The table lists the elastic constant C12 and minimum optical phonon frequency of 16 crystals that contain sulfur, calculated with GFN1-xTB in tblite.

| crystal | C12 (GPa) | min. optical phonon at Γ (cm⁻¹) |
|---|---|---|
| HfTi3S8 (P-4m2) | 88.44 | 41.57 |
| LiMo3S6 (P-3m1) | 33.22 | 28.77 |
| TaMo3S8 (P-6m2) | 46.34 | 12.82 |
| NbW3Se2S6 (P3m1) | 34.90 | 10.77 |
| ZrW3Se5S3 (P3m1) | 42.64 | 13.95 |
| TaWMo2S8 (P-6m2) | 44.47 | 12.27 |
| LiW3S6 (P-3m1) | 41.05 | 27.05 |
| WSeS (P6_3mc) | 28.96 | 23.44 |
| TaWMo2S8 (P3m1) | 44.24 | 13.69 |
| WSeS (R3m) | 29.61 | 214.15 |
| NbMo3Se4S4 (P3m1) | 31.47 | 11.23 |
| LiZr4CuS8 (F-43m) | 59.42 | 66.23 |
| TaW2MoS8 (P-6m2) | 43.56 | 12.99 |
| TaW3S8 (P-6m2) | 42.81 | 11.02 |
| TaW2MoS8 (P3m1) | 42.89 | 11.86 |
| W2Mo2SeS7 (P3m1) | 37.82 | 14.52 |

No consistent trend connects the elastic constant C12 with the minimum optical phonon frequency in this table. Of all entries, the highest elastic constant C12 belongs to HfTi3S8 (88.44 GPa) and the lowest elastic constant C12 to WSeS (P6_3mc) (28.96 GPa).

Calculations of this kind do not establish whether all of these crystals can be synthesized, and some of them exist only as theoretical structures.